The table below lists the mean nearest-neighbour distance and Poisson's ratio of 21 crystals that contain titanium. I calculated all values with rigid-ion Morse in LAMMPS.

```
crystal               structure  mean nearest-neighbour distance (Å)  Poisson's ratio
Ba2TiSnO6                 Fm-3m                                2.175            0.265
BaSrZrTiO6                F-43m                                2.164            0.275
Ba2SrTi3O9                 Cmmm                                2.146            0.270
BaSr2Ti2SnO9               P3m1                                2.139            0.263
Sr2TiSnO6                 Fm-3m                                2.138            0.259
BaSr2Ti3O9                P-3m1                                2.134            0.266
Sr2ZrTiO6                P4/mcc                                2.128            0.255
SrTiO3         cubic perovskite                                2.124            0.261
Ca2ZrTiO6                  C2/m                                2.045            0.288
Ca4Ti2SiGeO12            I4/mmm                                2.006            0.262
SrSc2TiO6                  Imm2                                1.999            0.306
Mg2ZrTiO6                    R3                                1.988            0.301
Ti2Sn3O10              P4_2/mnm                                1.984            0.264
Mg2TiSn3O10                  Cm                                1.965            0.296
Ti2MnZnO6                    R3                                1.936            0.299
TiO2                       Pbca                                1.916            0.276
TiO2                       Pbcn                                1.911            0.284
TiSiSn2O8                   P-1                                1.896            0.276
MgTiGeO5                   Amm2                                1.855            0.295
TiO2                     P3_121                                1.780            0.407
Zr2TiSi3O12                  P2                                1.668            0.327
```

The Poisson's ratio and the mean nearest-neighbour distance tend to move in opposite directions: where the Poisson's ratio is higher, the mean nearest-neighbour distance is mostly smaller. I note an exception in SrSc2TiO6 and TiSiSn2O8: SrSc2TiO6 has the higher Poisson's ratio (0.306, against 0.276 for TiSiSn2O8), while its mean nearest-neighbour distance of 1.999 Å is larger than the 1.896 Å of TiSiSn2O8.